# Crystals that contain carbon: calculated band gap, Poisson's ratio and shear modulus

Using optB88-vdW in VASP 6.6.1, we calculate the band gap, Poisson's ratio and shear modulus for each of 9 crystals that contain carbon. The table shows the values.

| crystal | band gap (eV) | Poisson's ratio | shear modulus (GPa) |
|---|---|---|---|
| SiC (wurtzite) | 2.4 | 0.16 | 188.24 |
| HfC (rock salt) | 0.0 | 0.20 | 185.84 |
| V2CN (P-6m2) | 0.0 | 0.33 | 101.28 |
| GeCO4 (I-4) | 4.1 | 0.26 | 36.38 |
| CO2 (Cmce) | 6.5 | 0.28 | 6.32 |
| CO2 (Pa-3) | 6.7 | 0.30 | 6.14 |
| CO2 (rutile) | 6.4 | 0.31 | 4.52 |
| Se2C (rutile) | 2.0 | 0.36 | 1.95 |
| CS2 (rutile) | 2.7 | 0.38 | 1.77 |

The Poisson's ratio is highest for CS2, at 0.38, and lowest for SiC, at 0.16. In most cases, a higher shear modulus goes with a lower Poisson's ratio. The tendency does not hold for V2CN and CO2 (Cmce). Although V2CN has the higher shear modulus of the two, 101.28 GPa against 6.32 GPa, its Poisson's ratio of 0.33 is higher than the 0.28 of CO2 (Cmce).